# Effective hole mass, formation energy and effective electron mass across a set of crystals that contain lithium

Calculations with LDA in Quantum ESPRESSO provide the effective hole mass, formation energy and effective electron mass of the 10 crystals that contain lithium gathered in the table below.

```
crystal    structure  hole mass (mₑ)  formation energy (eV/atom)  electron mass (mₑ)
LiSbTe2         R-3m            0.49                       −0.45                0.15
Li2SiN2       I4/mmm            1.25                       −0.57                0.33
Li6MgCl8       Fm-3m            1.08                       −2.05                0.41
Li2GeN2       I4/mmm            1.07                       −0.30                0.42
Li5Br2Cl3       R-3m            0.82                       −1.94                0.49
Li2CN2        I4/mmm            1.04                       −0.85                0.70
Li2MoSnO6        R-3            1.76                       −2.23                1.04
LiICl2          R-3m            1.17                       −0.98                1.17
LiYS2O8         Amm2            2.48                       −2.42                1.30
LiLa4AgO8       Cmmm            1.31                       −2.95                2.77
```

The effective electron mass and the formation energy tend to run in opposite directions: where the effective electron mass is larger, the formation energy is mostly lower. The tendency does not hold everywhere. Compared with Li6MgCl8, Li2CN2 has the larger effective electron mass (0.70 mₑ against 0.41 mₑ) but a formation energy that is higher, −0.85 eV/atom against −2.05 eV/atom. Where a single element is replaced by the next one down its group, the effective electron mass goes up at some steps and down at others, as the series Li2CN2 0.70 mₑ, Li2SiN2 0.33 mₑ, Li2GeN2 0.42 mₑ shows. Of the crystals listed, LiLa4AgO8 has the largest effective electron mass, 2.77 mₑ, and LiSbTe2 the smallest, at 0.15 mₑ. Among the 3 crystals that contain oxygen, the effective electron mass is 1.70 mₑ on average, while the remaining crystals give a mean of 0.52 mₑ.